## The mean nearest-neighbour distance, minimum optical phonon frequency and shear modulus of crystals of space group Cc

Here are 12 crystals of space group Cc with their mean nearest-neighbour distance, minimum optical phonon frequency and shear modulus. Every value comes from a PET-OMat-S calculation run in UPET 0.3.1.

| crystal | mean nearest-neighbour distance (Å) | min. optical phonon at Γ (cm⁻¹) | shear modulus (GPa) |
|---|---|---|---|
| InAuSn3 | 2.91 | 29.8 | 11.23 |
| BaPI | 2.89 | 32.2 | 9.09 |
| NbAlBi | 2.83 | 44.8 | 39.61 |
| ZrHfSi3 | 2.59 | 87.6 | 55.51 |
| AlTlAsP | 2.48 | 45.4 | 30.83 |
| AlAgSeS | 2.38 | 33.3 | 18.37 |
| TiMoN2 | 2.13 | 108.3 | 156.88 |
| RuWN2 | 2.05 | 82.6 | 82.27 |
| Si3GeC2 | 1.99 | 143.9 | 113.01 |
| Ge2SnN4 | 1.88 | 94.8 | 72.78 |
| Mg2VAlO6 | 1.81 | 86.3 | 48.80 |
| NbVO5 | 1.81 | 117.0 | 54.48 |

- A higher minimum optical phonon frequency mostly comes with a smaller mean nearest-neighbour distance.
- Compare TiMoN2 with Mg2VAlO6. TiMoN2 has a higher minimum optical phonon frequency, 108.3 cm⁻¹ against 86.3 cm⁻¹, and still its mean nearest-neighbour distance, at 2.13 Å, is larger than that of Mg2VAlO6, at 1.81 Å.
- Take ZrHfSi3 and Mg2VAlO6. Their minimum optical phonon frequencies are almost equal, at 87.6 cm⁻¹ and 86.3 cm⁻¹, while their mean nearest-neighbour distances, at 2.59 Å and 1.81 Å, are clearly different.

These calculations say nothing about whether each crystal can be made in practice. Some of them exist only on paper.